For each of 6 crystals of space group P3m1 that contain phosphorus, the lattice parameter c, volume per atom and minimum direct gap were calculated with HISS using the unnamed code and are given in the table below.

| crystal | c (Å) | volume per atom (Å³) | minimum direct gap (eV) |
|---|---|---|---|
| Al2Ga4P3N3 | 17.176 | 15.0 | 0.56 |
| Al2Ga4As3P3 | 19.327 | 21.3 | 2.23 |
| Ga6SbAs4P | 19.836 | 22.9 | 0.75 |
| Al6SbAs4P | 19.891 | 23.2 | 1.66 |
| Al2Ga4Sb3P3 | 20.263 | 24.2 | 0.53 |
| In6SbAs4P | 21.208 | 28.4 | 0.36 |

Sorted by lattice parameter c, the crystals stand in exactly the same order as sorted by volume per atom, without exception. Series with one element exchanged down a group: Al6SbAs4P 19.891 Å, Ga6SbAs4P 19.836 Å, In6SbAs4P 21.208 Å. The lattice parameter c follows no single direction. Of all entries, In6SbAs4P has the largest lattice parameter c (21.208 Å). The smallest belongs to Al2Ga4P3N3 (17.176 Å).